Crystals that contain nitrogen: Debye temperature and Fermi velocity

The table below lists the Debye temperature and Fermi velocity of 9 crystals that contain nitrogen, all calculated with PBEsol in VASP.

\begin{tabular}{lrr}
\hline
crystal & elastic Debye temperature (K) & mean Fermi velocity (×10⁵ m/s) \\
\hline
ZrHfCN (P4/mmm) & 627 & 8.554 \\
Pb2HN (R-3m) & 211 & 8.092 \\
LuTiN2 (P4/mmm) & 642 & 6.179 \\
MnN (rock salt) & 782 & 5.072 \\
TiSiN2 (R-3m) & 1123 & 4.004 \\
TiTaN2 (P-3m1) & 689 & 3.501 \\
VWN (R3m) & 424 & 3.444 \\
CdGeN2 (R-3m) & 481 & 2.657 \\
Ti2NCl (P-3m1) & 554 & 1.974 \\
\hline
\end{tabular}

The Fermi velocity ranges from 1.974 ×10⁵ m/s for Ti2NCl up to 8.554 ×10⁵ m/s for ZrHfCN. Sorting the crystals by Fermi velocity does not bring any clear order to the Debye temperature.